Effective hole masses across crystals of three elements

For 17 crystals of three elements, the table gives the effective hole masses as r2SCAN+rVV10 calculations in VASP yield them. The crystal structures rest on a relaxation with PBE+D3(BJ), carried out before the present calculations. Unlike the other columns, the mean atomic mass needs no calculation, since the formula fixes it.

| crystal | mean atomic mass (u) | hole mass (mₑ) |
|---|---|---|
| BiSbSe3 (Cm) | 114 | 0.36 |
| Cd2PI (R3m) | 96 | 0.16 |
| W3Se2S4 (Cm) | 93 | 0.65 |
| TaVSe5 (Pm) | 90 | 1.27 |
| Hf2SeS3 (Cm) | 89 | 0.41 |
| GaInSe2 (R3m) | 86 | 0.20 |
| In2SeS (R3m) | 85 | 0.24 |
| Ga4TeSe3 (P3m1) | 80 | 0.21 |
| Sn4SeS7 (Pm) | 65 | 0.73 |
| ZnSn5O6 (Cm) | 63 | 0.69 |
| MgSn5O6 (Cm) | 59 | 0.82 |
| ZnSnO2 (P4/nmm) | 54 | 0.63 |
| ZnSnO2 (Imma) | 54 | 0.81 |
| AgIO4 (I-42m) | 50 | 1.92 |
| Al6Se5S (Cm) | 49 | 0.47 |
| MgSnO2 (Imma) | 44 | 0.44 |
| Al4PN3 (P-6m2) | 23 | 0.20 |

The effective hole mass ranges from 0.16 mₑ for Cd2PI to 1.92 mₑ for AgIO4. Knowing the mean atomic mass of a crystal here tells little about its effective hole mass.